## Antimony-doped crystals that contain oxygen: gap between filled and empty levels and maximum atomic spin moment

Calculations with r2SCAN in VASP give the gap between filled and empty levels and maximum atomic spin moment of the 13 antimony-doped crystals that contain oxygen shown in the table. The crystal structures were relaxed beforehand with PBEsol.

| crystal | crystal structure | defect | gap between filled and empty levels (eV) | max. spin moment of an atom (μB) |
|---|---|---|---|---|
| Ni2SiO4 | spinel | Sb-doped, cell of 28 atoms | 0.00 | 1.639 |
| Si3GeO8 | R-3 | Sb-doped, cell of 24 atoms | 0.00 | 0.329 |
| GeNi2O4 | spinel | Sb-doped, cell of 28 atoms | 0.00 | 1.634 |
| ZrHfGe2O8 | I-4m2 | Sb-doped, cell of 36 atoms | 0.04 | 0.195 |
| TiSnO4 | F-43m | Sb-doped, cell of 24 atoms | 0.30 | 0.200 |
| Na2GeO3 | Cmc2_1 | Sb-doped, cell of 36 atoms | 0.61 | 0.193 |
| CaLi2GeSO3 | Cm | Sb-doped, cell of 32 atoms | 0.71 | 0.205 |
| GeC3O8 | C2 | Sb-doped, cell of 24 atoms | 0.80 | 0.237 |
| HfTiO4 | Pmn2_1 | Sb-doped, cell of 24 atoms | 0.92 | 0.245 |
| TiSiO4 | F-43m | Sb-doped, cell of 24 atoms | 1.04 | 0.218 |
| Y2Si2O7 | C2/m | Sb-doped, cell of 33 atoms | 1.17 | 0.230 |
| Zr2SiGeO8 | P-4m2 | Sb-doped, cell of 24 atoms | 1.23 | 0.229 |
| SiO2 | P1 | Sb-doped, cell of 48 atoms | 1.34 | 0.248 |

No clear trend connects the maximum atomic spin moment with the gap between filled and empty levels for these crystals. Although the maximum atomic spin moment of Sb-doped ZrHfGe2O8 (0.195 μB) nearly equals that of Sb-doped Na2GeO3 (0.193 μB), the gap between filled and empty levels differs clearly, 0.04 eV for Sb-doped ZrHfGe2O8 and 0.61 eV for Sb-doped Na2GeO3.